**Fermi velocity and density of states near the Fermi level for crystals of two elements, as calculated**

Calculations with G0W0@PBE in VASP 6.6.1 give the Fermi velocity and density of states near the Fermi level for the 13 crystals of two elements in the table below. Before these calculations, the structures were relaxed with a different method, r2SCAN.

| crystal | structure | mean Fermi velocity (×10⁵ m/s) | DOS within 0.2 eV of the Fermi level (states/eV per atom) |
|---|---|---|---|
| HfN | rock salt | 11.5 | 0.3 |
| VRe | CsCl type | 4.5 | 0.4 |
| YO | rock salt | 8.4 | 0.4 |
| YS | rock salt | 8.9 | 0.4 |
| YSe | rock salt | 8.6 | 0.5 |
| AlNi | CsCl type | 5.6 | 0.5 |
| TiAl3 | Cu3Au type | 5.3 | 0.6 |
| Al3W | I4/mmm | 4.1 | 0.7 |
| GaCo | CsCl type | 2.2 | 0.7 |
| VMo | CsCl type | 5.4 | 0.9 |
| VCr | CsCl type | 4.3 | 1.0 |
| TiRh | P4/mmm | 3.7 | 1.1 |
| PtRu | P4/mmm | 4.7 | 1.4 |

Of all the crystals in the table, PtRu has the highest density of states near the Fermi level, 1.4 states/eV per atom, and HfN the lowest, 0.3 states/eV per atom. In most of the table, the Fermi velocity falls as the density of states near the Fermi level rises, so that a higher density of states near the Fermi level tends to come with a lower Fermi velocity. One exception: PtRu has a higher density of states near the Fermi level than GaCo (1.4 states/eV per atom against 0.7 states/eV per atom), while its Fermi velocity is higher (4.7 ×10⁵ m/s against 2.2 ×10⁵ m/s). The mean density of states near the Fermi level is 0.4 states/eV per atom for the 3 crystals that contain yttrium and 0.8 states/eV per atom for all the others.